This table covers 12 films that contain aluminium and gives mean nearest-neighbour distance, density of states near the Fermi level and surface energy for each. The values come from PBEsol calculations run in VASP 6.6.1.

| crystal | crystal structure | film | mean nearest-neighbour distance (Å) | DOS within 0.2 eV of the Fermi level (states/eV per atom) | surface energy (J/m²) |
|---|---|---|---|---|---|
| AlGaRu2(110) | P4/mmm | 8.4 Å | 2.559 | 0.981 | 2.26 |
| TiAl5AgW2(010) | Fmm2 | 6.7 Å | 2.644 | 0.845 | 1.88 |
| ZrHfAl6(100) | I4mm | 6.0 Å | 2.815 | 0.677 | 1.89 |
| Al4RuMo(010) | Cmmm | 16.9 Å | 2.581 | 0.638 | 1.16 |
| TaAlRu2(110) | P4/mmm | 8.7 Å | 2.588 | 0.583 | 2.67 |
| Al3Rh2Ir(001) | C2/m | 6.3 Å | 2.543 | 0.500 | 2.15 |
| Al2NiRu(110) | P4/mmm | 12.6 Å | 2.493 | 0.476 | 2.21 |
| LiAl2Rh(110) | Heusler | 12.7 Å | 2.541 | 0.390 | 1.49 |
| Al5Ni2(100) | C2/m | 8.9 Å | 2.426 | 0.352 | 1.21 |
| AlCu(110) | P4/mmm | 10.0 Å | 2.556 | 0.290 | 1.20 |
| Al3CuAg(11-20) | P3m1 | 6.3 Å | 2.537 | 0.277 | 0.99 |
| Al3Cu2Ag(110) | P2/m | 7.1 Å | 2.454 | 0.266 | 0.85 |

No crystal in the table exceeds TaAlRu2(110) in surface energy, at 2.67 J/m². None falls below Al3Cu2Ag(110), at 0.85 J/m². Sort the rows by density of states near the Fermi level, and the surface energy mostly rises along with it.

TiAl5AgW2(010) breaks the tendency. With 0.845 states/eV per atom, its density of states near the Fermi level is higher than the 0.583 states/eV per atom of TaAlRu2(110). Its surface energy of 1.88 J/m² is lower than the 2.67 J/m² of TaAlRu2(110). The crystals that contain copper, 3 of them, have a mean surface energy of 1.01 J/m². For those that do not, it is 1.88 J/m².